Below are 6 films with (11-20) faces, each with its ionisation energy, electron affinity and band gap as calculated with WC in PySCF. The crystal structures were relaxed beforehand with r2SCAN, a different method from the one used here.

```json
[
  {"crystal": "Al2SbAs(11-20)", "crystal structure": "R3m", "film": "8.4 Å", "ionisation energy (eV)": 4.99, "electron affinity (eV)": 4.10, "band gap (eV)": 0.90},
  {"crystal": "CdHgTeSe(11-20)", "crystal structure": "P3m1", "film": "9.1 Å", "ionisation energy (eV)": 5.38, "electron affinity (eV)": 4.28, "band gap (eV)": 1.09},
  {"crystal": "Al2InAs3(11-20)", "crystal structure": "P3m1", "film": "8.2 Å", "ionisation energy (eV)": 5.12, "electron affinity (eV)": 3.94, "band gap (eV)": 1.18},
  {"crystal": "Cd2TeS(11-20)", "crystal structure": "R3m", "film": "4.4 Å", "ionisation energy (eV)": 5.67, "electron affinity (eV)": 3.47, "band gap (eV)": 2.20},
  {"crystal": "AlTlAsP(11-20)", "crystal structure": "P3m1", "film": "6.2 Å", "ionisation energy (eV)": 5.17, "electron affinity (eV)": 4.67, "band gap (eV)": 0.49},
  {"crystal": "AlBSb2(11-20)", "crystal structure": "R3m", "film": "8.0 Å", "ionisation energy (eV)": 4.76, "electron affinity (eV)": 4.34, "band gap (eV)": 0.42}
]
```

The ionisation energy ranges from 4.76 eV for AlBSb2(11-20) up to 5.67 eV for Cd2TeS(11-20). Crystals with a higher ionisation energy mostly have a larger band gap too. Compare CdHgTeSe(11-20) and Al2InAs3(11-20). The ionisation energy of CdHgTeSe(11-20) is higher, 5.38 eV against 5.12 eV, but its band gap is smaller: 1.09 eV against 1.18 eV.